Crystals of three elements: birefringence, static permittivity and volume per atom

Calculated birefringence, static permittivity and volume per atom of 8 crystals of three elements. Method PBEsol, program VASP 6.6.1.

\begin{tabular}{lrrr}
\hline
crystal & birefringence, extraordinary less ordinary index & static relative permittivity & volume per atom (Å³) \\
\hline
Sr3CaSe4 (Pm-3m) & 0.0000 & 12.75 & 28.821 \\
K2AgCl3 (P-3m1) & -0.0892 & 7.16 & 26.156 \\
AcBrO (P4/nmm) & -0.0275 & 13.43 & 22.489 \\
Ga2CdS4 (spinel) & 0.0000 & 14.98 & 19.885 \\
ZnBe3Se4 (P-43m) & 0.0000 & 8.45 & 18.243 \\
BaSrF4 (P4/nmm) & 0.0020 & 7.87 & 17.566 \\
NaReO4 (I4\_1/amd) & 0.0164 & 4.76 & 16.663 \\
Hf2GeN4 (I-42d) & 0.1123 & 30.24 & 12.477 \\
\hline
\end{tabular}

The highest birefringence belongs to Hf2GeN4 at 0.1123, the lowest birefringence to K2AgCl3 at -0.0892. Mostly, a crystal with a larger volume per atom has a lower birefringence. An exception is Sr3CaSe4: its volume per atom is larger than that of AcBrO (28.821 Å³ against 22.489 Å³), yet its birefringence is higher (0.0000 against -0.0275).